### Calculated volume per atom and maximum atomic spin moment for crystals that contain hafnium

Below you'll find 7 crystals that contain hafnium with their volume per atom and maximum atomic spin moment. These are calculated values. The method was PBE+rVV10L, run in VASP 6.6.1.

<table>
<tr><th>crystal</th><th>structure</th><th>volume per atom (Å³)</th><th>max. spin moment of an atom (μB)</th></tr>
<tr><td>HfMoSe4</td><td>P4/mmm</td><td>21.8</td><td>1.7</td></tr>
<tr><td>HfVSe4</td><td>P4/mmm</td><td>21.7</td><td>1.9</td></tr>
<tr><td>HfCoNiRu</td><td>F-43m</td><td>14.1</td><td>1.8</td></tr>
<tr><td>Sr2HfRuO6</td><td>I4/m</td><td>13.0</td><td>1.4</td></tr>
<tr><td>SrCaHfRuO6</td><td>I-4</td><td>12.6</td><td>1.4</td></tr>
<tr><td>Ca2HfRuO6</td><td>I4/m</td><td>12.3</td><td>1.4</td></tr>
<tr><td>Hf2CrN3</td><td>P-3m1</td><td>10.6</td><td>2.0</td></tr>
</table>

HfMoSe4 comes out with the largest volume per atom, 21.8 Å³. At the other end is Hf2CrN3, with 10.6 Å³. Volume per atom and maximum atomic spin moment don't seem to be related here in any clear way. The 4 crystals that contain ruthenium have a mean volume per atom of 13.0 Å³. The others average 18.0 Å³.